Density and lattice parameter a of crystals of the Cu3Au type

The 14 crystals of the Cu3Au type in the table below were treated with PBE in VASP 6.6.1, and their calculated density and lattice parameter a are listed.

| crystal | density (g/cm³) | a (Å) |
|---|---|---|
| Ca3Ge | 2.76 | 4.88 |
| CdTe3 | 7.23 | 4.85 |
| Ca3Ru | 3.45 | 4.74 |
| SiTe3 | 6.53 | 4.71 |
| ZnSb3 | 7.00 | 4.67 |
| Bi3O | 10.53 | 4.66 |
| Zr3Si | 6.26 | 4.31 |
| W3Bi | 17.42 | 4.17 |
| PtGe3 | 9.60 | 4.15 |
| VGe3 | 6.63 | 4.07 |
| W3Se | 15.78 | 4.05 |
| ZnW3 | 16.45 | 3.96 |
| Ru3Te | 11.56 | 3.96 |
| Os3Cl | 16.82 | 3.91 |

A higher density is, on the whole, accompanied by a smaller lattice parameter a. CdTe3 and Zr3Si depart from this pattern: with 7.23 g/cm³ against 6.26 g/cm³, CdTe3 has the higher density, yet its lattice parameter a of 4.85 Å is larger than the 4.31 Å found for Zr3Si. Averaged over the 3 crystals that contain tungsten, the lattice parameter a is 4.06 Å. For the other crystals the mean is 4.45 Å.